**Calculated linear thermal expansion coefficient at 300 K and minimum optical phonon frequency for crystals of space group Cmmm**

I ran PET-OMAD-S calculations in UPET for 9 crystals of space group Cmmm. The table gives their linear thermal expansion coefficient at 300 K and minimum optical phonon frequency.

```
crystal    linear thermal expansion at 300 K (×10⁻⁶/K)  min. optical phonon at Γ (cm⁻¹)
NbAl                                                 8                           200.46
WMo                                                  5                           151.80
TiAl3                                               10                           137.17
Al3Ni5                                              11                           134.70
ScAlIn2N4                                           13                            90.17
TaW3                                                 5                            87.47
Si2SnPbO8                                            5                            84.84
HfSi2SnO8                                            4                            84.16
Al3Cu                                               23                            83.51
```

- The highest minimum optical phonon frequency belongs to NbAl, with 200.46 cm⁻¹. The lowest belongs to Al3Cu, with 83.51 cm⁻¹.
- In this set, the linear thermal expansion coefficient at 300 K doesn't follow the minimum optical phonon frequency in any clear direction.
- HfSi2SnO8 and Al3Cu have nearly the same minimum optical phonon frequency, 84.16 cm⁻¹ and 83.51 cm⁻¹. Their linear thermal expansion coefficient at 300 K differs clearly, 4 ×10⁻⁶/K against 23 ×10⁻⁶/K.